Calculated density of states near the Fermi level and volume per atom of crystals of space group Amm2

The table below lists the density of states near the Fermi level and volume per atom of 6 crystals of space group Amm2, calculated at the rVV10 level with the unnamed code. Mean atomic masses are taken from the formulae rather than from the calculations.

| crystal | DOS within 0.2 eV of the Fermi level (states/eV per atom) | volume per atom (Å³) | mean atomic mass (u) |
|---|---|---|---|
| Ru2Br3Cl3 | 0.740 | 24.59 | 69 |
| WMoSe6 | 0.512 | 25.61 | 94 |
| Hg2SeS | 0.397 | 24.85 | 128 |
| WMoS6 | 0.328 | 22.94 | 59 |
| ReMoO6 | 0.183 | 12.61 | 47 |
| Cd2SeS | 0.062 | 24.25 | 84 |

Of the crystals listed, WMoSe6 has the largest volume per atom (25.61 Å³) and ReMoO6 the smallest (12.61 Å³). The data suggest that the mean atomic mass is generally higher for crystals with a larger volume per atom. This does not hold for every pair. Ru2Br3Cl3 has the larger volume per atom (24.59 Å³ against 24.25 Å³ for Cd2SeS), yet its mean atomic mass is lower: 69 u against 84 u. Although the volume per atom of Ru2Br3Cl3 (24.59 Å³) is close to that of Hg2SeS (24.85 Å³), their mean atomic masses differ markedly: 69 u against 128 u.